Table of phonon-limited electron mobility at 300 K and phonon-limited hole mobility at 300 K for crystals of space group P6_3/mmc

The table lists the phonon-limited electron mobility at 300 K and phonon-limited hole mobility at 300 K of 6 crystals of space group P6_3/mmc, as calculated with r2SCAN in VASP 6.6.1. The mobility also draws on other calculations: HSE06 bands from VASP, and GGA electron–phonon couplings from Quantum ESPRESSO. The mean atomic mass is not a calculated result but follows from the formula.

| crystal | electron mobility at 300 K (cm²/(V s)) | hole mobility at 300 K (cm²/(V s)) | mean atomic mass (u) |
|---|---|---|---|
| C | 22766.9 | 6682.2 | 12.0 |
| ScN | 278.9 | 344.3 | 29.5 |
| CaMoN2 | 164.2 | 812.9 | 41.0 |
| MgMoN2 | 157.5 | 516.8 | 37.1 |
| YN | 155.0 | 134.3 | 51.5 |
| ZnMoN2 | 94.2 | 68.8 | 47.3 |

The mean atomic mass mostly decreases as the phonon-limited electron mobility at 300 K increases. An exception is CaMoN2: its phonon-limited electron mobility at 300 K is higher than that of MgMoN2 (164.2 cm²/(V s) against 157.5 cm²/(V s)), yet its mean atomic mass is higher (41.0 u against 37.1 u). For the 3 crystals that contain molybdenum, the phonon-limited electron mobility at 300 K averages 138.6 cm²/(V s). The remaining crystals average 7733.6 cm²/(V s). The phonon-limited electron mobility at 300 K ranges from 94.2 cm²/(V s) for ZnMoN2 to 22766.9 cm²/(V s) for C.